**Films with (110) faces compared by surface energy and mean nearest-neighbour distance**

Using UPET with PET-OMAD-S, we obtained the surface energy and mean nearest-neighbour distance of 8 films with (110) faces, listed in the table below.

<table>
<tr><th>crystal</th><th>crystal structure</th><th>film</th><th>surface energy (J/m²)</th><th>mean nearest-neighbour distance (Å)</th></tr>
<tr><td>Na2BrCl(110)</td><td>P4/mmm</td><td>8.7 Å</td><td>0.15</td><td>2.83</td></tr>
<tr><td>NaBi(110)</td><td>P4/mmm</td><td>4.9 Å</td><td>0.27</td><td>3.22</td></tr>
<tr><td>GaBi(110)</td><td>zinc blende</td><td>13.4 Å</td><td>0.35</td><td>2.73</td></tr>
<tr><td>Pb5Se3S2(110)</td><td>C2/m</td><td>16.4 Å</td><td>0.41</td><td>2.84</td></tr>
<tr><td>IrSn2(110)</td><td>fluorite</td><td>11.2 Å</td><td>0.99</td><td>2.69</td></tr>
<tr><td>ZrHfN2(110)</td><td>P4/mmm</td><td>6.8 Å</td><td>1.41</td><td>2.21</td></tr>
<tr><td>HfTa2C3(110)</td><td>I4/mmm</td><td>6.7 Å</td><td>1.74</td><td>2.18</td></tr>
<tr><td>TiSiGe(110)</td><td>F222</td><td>4.3 Å</td><td>1.97</td><td>2.49</td></tr>
</table>

- The table shows a tendency for the mean nearest-neighbour distance to drop as the surface energy rises.
- An exception appears between NaBi(110) (surface energy 0.27 J/m², mean nearest-neighbour distance 3.22 Å) and Na2BrCl(110) (surface energy 0.15 J/m², mean nearest-neighbour distance 2.83 Å). The surface energy is higher for NaBi(110), but its mean nearest-neighbour distance is larger.
- TiSiGe(110) reaches the highest surface energy in the table (1.97 J/m²), while Na2BrCl(110) has the lowest (0.15 J/m²).